This memo reports the distance to the site's neighbours and change in volume per atom of 8 silver-doped crystals. All values were calculated with PBE using VASP 6.6.1.

<table>
<tr><th>crystal</th><th>crystal structure</th><th>defect</th><th>mean distance to neighbours (Å)</th><th>change in volume (%)</th></tr>
<tr><td>SiGeO4</td><td>Cmmm</td><td>Ag-doped, cell of 24 atoms</td><td>2.04</td><td>5.993</td></tr>
<tr><td>CoNi3Si8</td><td>Pm-3m</td><td>Ag-doped, cell of 24 atoms</td><td>2.52</td><td>4.758</td></tr>
<tr><td>Mg3Zn2O5</td><td>R-3m</td><td>Ag-doped, cell of 40 atoms</td><td>2.27</td><td>1.925</td></tr>
<tr><td>Mg2ZnS3</td><td>Immm</td><td>Ag-doped, cell of 30 atoms</td><td>2.68</td><td>1.519</td></tr>
<tr><td>HfPtSi</td><td>Pnma</td><td>Ag-doped, cell of 24 atoms</td><td>2.56</td><td>0.715</td></tr>
<tr><td>InHg</td><td>R-3m</td><td>Ag-doped, cell of 32 atoms</td><td>3.07</td><td>-0.430</td></tr>
<tr><td>NaLiPt4</td><td>F-43m</td><td>Ag-doped, cell of 24 atoms</td><td>3.11</td><td>-0.456</td></tr>
<tr><td>Cd5Te3Se2</td><td>R3m</td><td>Ag-doped, cell of 30 atoms</td><td>2.76</td><td>-0.892</td></tr>
</table>

Of the crystals in the table, Ag-doped NaLiPt4 has the largest distance to the site's neighbours, at 3.11 Å, and Ag-doped SiGeO4 has the smallest, at 2.04 Å. A tendency is apparent: where the change in volume per atom is larger, the distance to the site's neighbours is usually smaller. One exception is Ag-doped CoNi3Si8, compared with Ag-doped Mg3Zn2O5. Although the change in volume per atom of Ag-doped CoNi3Si8 is larger (4.758 % against 1.925 %), its distance to the site's neighbours (2.52 Å) is larger than that of Ag-doped Mg3Zn2O5 (2.27 Å). A mean distance to the site's neighbours of 2.37 Å is obtained for the 3 crystals that contain silicon, against 2.78 Å for all others.